Crystals that contain bismuth compared by effective electron mass and band gap

Using GPAW 26.7.0 with PBEsol, effective electron mass and band gap were calculated for 11 crystals that contain bismuth. The table gives the results. Structures used here were first relaxed at the PBE level.

| crystal | structure | electron mass (mₑ) | band gap (eV) |
|---|---|---|---|
| GaIn2BiSe6 | R3 | 0.225 | 0.65 |
| ScAlBi2O6 | P-6m2 | 0.292 | 1.15 |
| Sc2BiSbTe4Se2 | Pm | 0.393 | 0.37 |
| LiBiO3 | R-3c | 0.524 | 0.58 |
| ScAlBi2O6 | R3 | 0.547 | 2.87 |
| ScGaBi2O6 | R3 | 0.608 | 2.91 |
| K3BiSbCl9 | P3m1 | 0.911 | 2.58 |
| ScBBi2O6 | R3 | 1.204 | 2.86 |
| Al3BiAs2O12 | C2 | 1.887 | 1.81 |
| Li2BiAsF12 | P-1 | 1.945 | 2.58 |
| LiZrTiBiO6 | Cm | 2.334 | 2.98 |

The effective electron mass ranges from 0.225 mₑ for GaIn2BiSe6 to 2.334 mₑ for LiZrTiBiO6. Crystals with a larger effective electron mass mostly have a larger band gap as well, though not in every case. Not every pair fits. Al3BiAs2O12 has 1.887 mₑ for the effective electron mass and ScAlBi2O6 (R3) has 0.547 mₑ, but the band gap of Al3BiAs2O12 (1.81 eV) is smaller than that of ScAlBi2O6 (R3) (2.87 eV).